Using the unnamed code with r2SCAN+rVV10, I calculated the mean nearest-neighbour distance, minimum direct gap, electron affinity and layer spacing of 12 sheets that contain tin, as listed below.

```
crystal         form  mean nearest-neighbour distance (Å)  minimum direct gap (eV)  electron affinity (eV)  layer spacing (Å)
SnO         5 layers                               2.2157                     1.90                     4.1               4.78
Pt2Sn3S10   2 layers                               2.4664                     1.90                     4.9               5.83
TiSnS4      2 layers                               2.4685                     0.98                     6.5               5.85
ZrSnS4      2 layers                               2.5559                     1.23                     6.4               5.94
HfSn3S8     3 layers                               2.5634                     1.29                     5.8               5.96
Zr3SnS8     3 layers                               2.5690                     0.32                     6.6               5.91
SnS2        2 layers                               2.5703                     2.13                     5.2               5.98
SnS         3 layers                               2.6095                     1.62                     3.4               5.60
Sn3Se3S     2 layers                               2.6497                     0.44                     4.6               8.81
GeSnI2Br2   3 layers                               2.9224                     2.04                     4.1               6.71
SnTe        2 layers                               2.9502                     0.62                     3.6               6.37
GeSnBi4Te8  2 layers                               3.0392                     0.87                     4.3              14.08
```

Crystals with a larger mean nearest-neighbour distance mostly had a larger layer spacing as well. SnS and ZrSnS4 did not fit this. The mean nearest-neighbour distance of SnS was larger (2.6095 Å against 2.5559 Å), but its layer spacing was smaller, 5.60 Å against 5.94 Å. The smallest layer spacing belonged to SnO (4.78 Å) and the largest layer spacing to GeSnBi4Te8 (14.08 Å).